### Results for films with (100) faces: density of states near the Fermi level and work function

This table gives calculated values, not measured ones: the density of states near the Fermi level and work function of 10 films with (100) faces, obtained with LDA in VASP. Before these calculations, we relax all crystal structures with r2SCAN.

| crystal | crystal structure | film | DOS within 0.2 eV of the Fermi level (states/eV per atom) | work function (eV) |
|---|---|---|---|---|
| Hf6CN5(100) | C2/m | 20.3 Å | 0.266 | 2.6 |
| SrAl4(100) | I4/mmm | 13.2 Å | 0.313 | 3.8 |
| SrCu2Sb2(100) | P4/nmm | 11.3 Å | 0.315 | 4.2 |
| Cu3Sn(100) | Pmmn | 6.4 Å | 0.369 | 4.9 |
| AlCu3(100) | Pmmn | 6.3 Å | 0.427 | 5.0 |
| In(100) | I4/mmm | 16.8 Å | 0.427 | 4.1 |
| NiPdGe2(100) | Pmn2_1 | 5.3 Å | 0.450 | 4.7 |
| SrPd2As2(100) | I4/mmm | 6.5 Å | 0.474 | 4.1 |
| CaNiGe(100) | P4/nmm | 12.4 Å | 0.716 | 3.5 |
| Cr2In(100) | I4/mmm | 9.0 Å | 0.748 | 4.3 |

The density of states near the Fermi level ranges from 0.266 states/eV per atom for Hf6CN5(100) to 0.748 states/eV per atom for Cr2In(100). Sorting by work function leaves the density of states near the Fermi level without a recognizable pattern.